Listed here are 7 crystals that contain phosphorus together with their volume per atom, minimum optical phonon frequency and shear modulus. The calculations used SevenNet-l3i5 as implemented in SevenNet. Mean atomic masses come straight from the formulas, not from the calculations.

| crystal | structure | volume per atom (Å³) | min. optical phonon at Γ (cm⁻¹) | shear modulus (GPa) | mean atomic mass (u) |
|---|---|---|---|---|---|
| Ta2BP | R-3m | 14.2 | 114.45 | 69.1 | 100.9 |
| Al7As4P3 | C2 | 22.2 | 91.92 | 35.2 | 41.5 |
| Al2Ga2InP5 | Imm2 | 21.8 | 73.96 | 39.0 | 46.3 |
| Ti6P5C | P2/m | 14.6 | 65.90 | 54.0 | 37.8 |
| Al2In3As3P2 | Cm | 25.9 | 60.71 | 30.9 | 68.5 |
| Y4PN3 | Pm-3m | 17.0 | 12.85 | 78.3 | 53.6 |
| Sb4PClO4 | C2/m | 17.8 | −34.67 | 25.1 | 61.7 |

The shear modulus is highest for Y4PN3 and lowest for Sb4PClO4, at 78.3 GPa and 25.1 GPa respectively. As a rule, the entries with a larger volume per atom are those with a lower shear modulus. The trend does not hold for Al7As4P3 and Sb4PClO4. Although the volume per atom of Al7As4P3 is larger (22.2 Å³ versus 17.8 Å³), its shear modulus is higher (35.2 GPa versus 25.1 GPa). A mean shear modulus of 35.0 GPa holds for the 3 crystals that contain aluminium, against 56.6 GPa for the rest.

Phonon frequencies are listed below, with imaginary frequencies shown as negative values. A structure with any of these is not stable in the form given.